Computed formation energy and phonon-limited resistivity at 300 K of crystals that contain molybdenum

All 8 crystals that contain molybdenum in the table were run through the unnamed code with PBEsol to obtain their formation energy and phonon-limited resistivity at 300 K.

| crystal | structure | formation energy (eV/atom) | resistivity from phonons at 300 K (μΩ cm) |
|---|---|---|---|
| WMoN | R3m | −0.30 | 31.8 |
| Al2RuMo5 | P-4m2 | −0.22 | 19.8 |
| TaMo3 | Cmmm | −0.07 | 5.2 |
| TiMo | P2_1/m | −0.10 | 25.2 |
| TiMo3N4 | P-6m2 | −0.88 | 35.9 |
| NiMo3 | Cu3Au type | 0.09 | 11.4 |
| NbMoGe4 | P4/mmm | −0.31 | 22.0 |
| VW2MoC4 | Pmm2 | −0.22 | 22.1 |

Of all entries, NiMo3 comes out with the highest formation energy (0.09 eV/atom) and TiMo3N4 with the lowest formation energy (−0.88 eV/atom). There is a general tendency for a higher phonon-limited resistivity at 300 K to come with a lower formation energy. Compared with NbMoGe4, TiMo has a higher phonon-limited resistivity at 300 K, 25.2 μΩ cm against 22.0 μΩ cm, and nevertheless a higher formation energy, −0.10 eV/atom against −0.31 eV/atom.